# Density and maximum atomic spin moment for a set of crystals of space group Pmmm that contain oxygen

This table lists the density and maximum atomic spin moment of 9 crystals of space group Pmmm that contain oxygen, which I calculated with r2SCAN in VASP 6.6.1. The mean atomic mass is not a result of the calculations. It follows directly from each formula.

| crystal | mean atomic mass (u) | density (g/cm³) | max. spin moment of an atom (μB) |
|---|---|---|---|
| CaMnO2 | 32 | 4.3 | 4.54 |
| Ti2TaVO8 | 38 | 5.9 | 1.59 |
| Ti2TaNbO8 | 41 | 6.1 | 0.47 |
| Ti2TaRuO8 | 42 | 6.4 | 0.97 |
| TiTaNb2O8 | 45 | 6.5 | 0.47 |
| HfTi2TaO8 | 49 | 7.1 | 0.48 |
| TiTaO4 | 49 | 7.2 | 0.52 |
| TaVO4 | 49 | 7.4 | 1.81 |
| Hf2TiWO8 | 60 | 8.4 | 1.38 |

In this table Hf2TiWO8 reaches the highest density, 8.4 g/cm³, while CaMnO2 has the lowest density, 4.3 g/cm³. On the whole, a higher density goes with a higher mean atomic mass in this table. Throughout this data set, density equals mean atomic mass divided by volume per atom. If the mass is in u and the volume in Å³, a factor of 1.6605 turns the quotient into g/cm³.